What follows is a table of 11 crystals of space group P2_1/c. The volume per atom, band gap and density in it were calculated at the PBE+D3(BJ) level with GPAW.

```
crystal  volume per atom (Å³)  band gap (eV)  density (g/cm³)
BiSe                    29.62          0.000            8.072
Au3F8                   15.50          0.000            7.236
ZrSe2                   22.37          0.284            6.164
AgF2                    15.34          0.000            5.263
BiBr3                   35.62          2.664            5.229
CuAgF4                  13.16          0.000            5.202
ZrS2                    19.64          0.596            4.378
InH3O3                   9.57          3.056            4.111
AlH3O3                   7.27          5.638            2.544
SiS2                    22.25          2.873            2.294
NaBH4O4                  8.61          5.166            1.963
```

Averaged over the 3 crystals that contain oxygen, the band gap comes to 4.620 eV, compared with 0.802 eV for the remaining ones. There is a general tendency for the density to be lower when the band gap is larger, but it is a tendency, not a strict rule. ZrSe2 and CuAgF4 go against the trend. The band gap is larger for ZrSe2 (0.284 eV versus 0.000 eV), but the density of ZrSe2 (6.164 g/cm³) is higher than that of CuAgF4 (5.202 g/cm³).